We take 9 films with (100) faces that contain phosphorus and compare their band gap and ionisation energy, calculated with HSE06@PBE using GPAW. Structure relaxation was done first, with r2SCAN, and the values here build on those structures.

| crystal | crystal structure | film | band gap (eV) | ionisation energy (eV) |
|---|---|---|---|---|
| Al2InP3(100) | Imm2 | 4.0 Å | 2.97 | 6.3 |
| Al3As2P(100) | I-4m2 | 4.0 Å | 2.80 | 6.2 |
| Al5AsP4(100) | Imm2 | 7.8 Å | 2.14 | 6.1 |
| AlGa4P5(100) | Imm2 | 7.8 Å | 2.01 | 5.9 |
| Ga5As3P2(100) | Imm2 | 3.9 Å | 2.40 | 5.8 |
| AlInP2(100) | P-4m2 | 10.0 Å | 1.62 | 5.7 |
| Ga6Sb2AsP3(100) | C2 | 18.4 Å | 1.31 | 5.2 |
| BeCdSn2P4(100) | I-4 | 5.7 Å | 1.49 | 4.9 |
| Ga2In3P5(100) | C2 | 18.0 Å | 1.78 | 4.9 |

Sort by band gap and the ionisation energy mostly climbs along, though a few crystals step out of line. Take Ga2In3P5(100) and Ga6Sb2AsP3(100): the band gap is larger for Ga2In3P5(100) (1.78 eV against 1.31 eV), but the ionisation energy is lower (4.9 eV against 5.2 eV).

The largest band gap belongs to Al2InP3(100), at 2.97 eV, and the smallest band gap to Ga6Sb2AsP3(100), at 1.31 eV. For the 5 crystals that contain aluminium, the mean band gap comes to 2.31 eV. The others average 1.75 eV.